## Calculated volume per atom, elastic constant C11 and elastic constant C33 of crystals that contain iron

Here you find 13 crystals that contain iron with their volume per atom, elastic constant C11 and elastic constant C33, all calculated with PET-OMat-S using UPET.

| crystal | structure | volume per atom (Å³) | C11 (GPa) | C33 (GPa) |
|---|---|---|---|---|
| Zn5FeTe6 | P3m1 | 29.5 | 67.4 | 85 |
| Fe2PI | P-6m2 | 17.1 | 93.4 | 124 |
| Mn3GaFe3Bi | P-6m2 | 13.7 | 116.9 | 146 |
| Li4ZnFeO4 | P-3m1 | 9.0 | 160.2 | 164 |
| GaFe3Bi | R-3m | 15.6 | 152.0 | 168 |
| Zn2FeW | P4/mmm | 14.1 | 339.5 | 186 |
| ZnFeCuMo | P4mm | 13.3 | 259.5 | 189 |
| FeCo2Pd | P4mm | 12.3 | 275.6 | 227 |
| FeNiPt | I4mm | 13.0 | 159.1 | 236 |
| AlFe2Co | P4/mmm | 11.9 | 165.9 | 245 |
| MnFe3Pt2 | P4/mmm | 12.8 | 461.4 | 318 |
| VFe2 | CdI2 type | 11.5 | 246.4 | 359 |
| TiVMnFe | P4mm | 12.4 | 392.5 | 385 |

Crystals with a higher elastic constant C33 mostly have a higher elastic constant C11 as well. There are exceptions, such as AlFe2Co and Zn2FeW: AlFe2Co has the higher elastic constant C33 (245 GPa against 186 GPa), yet its elastic constant C11 is lower (165.9 GPa against 339.5 GPa). FeNiPt and ZnFeCuMo likewise go against the trend. I get 236 GPa and 189 GPa for the elastic constant C33 of FeNiPt and ZnFeCuMo, so FeNiPt has the higher elastic constant C33. Its elastic constant C11, however, is lower: 159.1 GPa for FeNiPt and 259.5 GPa for ZnFeCuMo.